Computed mean nearest-neighbour distance and band gap across sheets that contain scandium

The table below lists mean nearest-neighbour distance and band gap for 14 sheets that contain scandium, all calculated at the PBEsol level with VASP.

```
crystal        mean nearest-neighbour distance (Å)  band gap (eV)
Sc2Sb6Te10SeS                               2.8276            0.7
Sc3Sb3Te6SeS2                               2.8256            0.7
ScSb3Te5S                                   2.8158            0.6
ScInTeSe2                                   2.7449            0.3
Sc4Te3Se2S                                  2.7199            0.3
Sc2As2Te5S                                  2.6449            0.4
Sc2GeSe4                                    2.6160            0.0
Sc6Te2Se3S4                                 2.5737            1.1
ScInSb2S6                                   2.5660            0.8
ScNbSe6                                     2.5469            0.0
Sc4SiCl4O                                   2.4669            0.0
Sc2P2Te2SeS3                                2.3748            0.9
ScFeCl2O2                                   2.1598            0.0
ScAlO3                                      1.9041            2.2
```

Although Sc6Te2Se3S4 and ScNbSe6 have nearly the same mean nearest-neighbour distance (2.5737 Å and 2.5469 Å), their band gaps differ clearly, at 1.1 eV and 0.0 eV. No clear connection between mean nearest-neighbour distance and band gap appears in these results.